Calculated defect formation energy, maximum gap near the Fermi level and maximum shift of a host atom of carbon vacancies

The table lists defect formation energy, maximum gap near the Fermi level and maximum shift of a host atom for 9 carbon vacancies, calculated with r2SCAN in VASP.

```
crystal  crystal structure                                      defect  defect formation energy (eV)  max. gap near the Fermi level (eV)  max. shift of a host atom (Å)
GeSiC2               P-4m2  C vacancy (next to 4 Ge), cell of 31 atoms                           2.8                                 1.1                          0.027
SiC                 P6_3mc   C vacancy (site 1 of 2), cell of 31 atoms                           4.9                                 1.1                          0.062
HfSiC2                P3m1   C vacancy (site 4 of 6), cell of 35 atoms                           2.2                                 0.7                          0.087
Si7SnC8                 Cm   C vacancy (site 5 of 8), cell of 31 atoms                           4.8                                 0.4                          0.103
C                  diamond                 C vacancy, cell of 53 atoms                           6.4                                 2.2                          0.122
CO2               P4_12_12                 C vacancy, cell of 23 atoms                           5.2                                 6.1                          0.136
SiGe3C4                 Cm   C vacancy (site 4 of 4), cell of 31 atoms                           3.0                                 0.2                          0.174
Cs2PtC2              P-3m1                 C vacancy, cell of 29 atoms                           4.1                                 0.9                          0.229
Si5C3                P-43m                 C vacancy, cell of 31 atoms                          -0.2                                 0.2                          0.398
```

Of all crystals here, the C vacancy in C has the highest defect formation energy and the C vacancy in Si5C3 the lowest. A larger maximum gap near the Fermi level is mostly found in crystals whose defect formation energy is higher. The trend fails for the C vacancy in Si7SnC8 against the C vacancy in GeSiC2. Defect formation energy: 4.8 eV and 2.8 eV. Maximum gap near the Fermi level: 0.4 eV and 1.1 eV. So the C vacancy in Si7SnC8 has the higher defect formation energy, yet its maximum gap near the Fermi level is smaller. The 6 crystals that contain silicon have a mean defect formation energy of 2.9 eV, the others one of 5.2 eV. Defect energies are for neutral defects, with atoms exchanged with the pure elements.